Using the unnamed code with PBEsol, we computed the density of states near the Fermi level, lattice parameter a and electron mean free path at 300 K of 7 crystals of space group Fd-3m. The table summarizes the results.

| crystal | DOS within 0.2 eV of the Fermi level (states/eV per atom) | a (Å) | electron mean free path at 300 K (nm) |
|---|---|---|---|
| NaIn | 0.2 | 7.3119 | 11.90 |
| NaAu | 0.3 | 6.7645 | 10.01 |
| LiCd | 0.3 | 6.6052 | 13.30 |
| TaW | 0.7 | 6.4126 | 11.44 |
| LiAl | 0.2 | 6.3197 | 12.31 |
| TiW | 1.5 | 6.3076 | 2.42 |
| VW | 0.9 | 6.1205 | 8.99 |

On the whole, entries whose electron mean free path at 300 K is longer show a lower density of states near the Fermi level. Compare LiCd and NaIn: LiCd has the longer electron mean free path at 300 K, 13.30 nm against 11.90 nm, yet its density of states near the Fermi level of 0.3 states/eV per atom is higher than the 0.2 states/eV per atom found for NaIn. Mean density of states near the Fermi level: 1.0 states/eV per atom for the 3 crystals that contain tungsten, 0.2 states/eV per atom for the others.